## Calculated values of lattice parameter b and volume per atom across crystals of space group Pbam that contain oxygen

We compute the lattice parameter b and volume per atom of 6 crystals of space group Pbam that contain oxygen with PET-MAD-S 1.6, using UPET, and collect the results in the table below.

| crystal | b (Å) | volume per atom (Å³) |
|---|---|---|
| Nb2O5 | 12.438 | 17.94 |
| Ta2O5 | 12.371 | 17.65 |
| V2O5 | 12.332 | 13.90 |
| Ca2SnO4 | 9.688 | 13.03 |
| Cd2SnO4 | 9.906 | 12.68 |
| Al4Bi2O9 | 8.116 | 11.92 |

The largest lattice parameter b belongs to Nb2O5 (12.438 Å) and the smallest lattice parameter b to Al4Bi2O9 (8.116 Å). A larger lattice parameter b mostly goes with a larger volume per atom in this set. Compared with Ca2SnO4, Cd2SnO4 has a larger lattice parameter b (9.906 Å against 9.688 Å), yet a smaller volume per atom (12.68 Å³ against 13.03 Å³), contrary to the trend.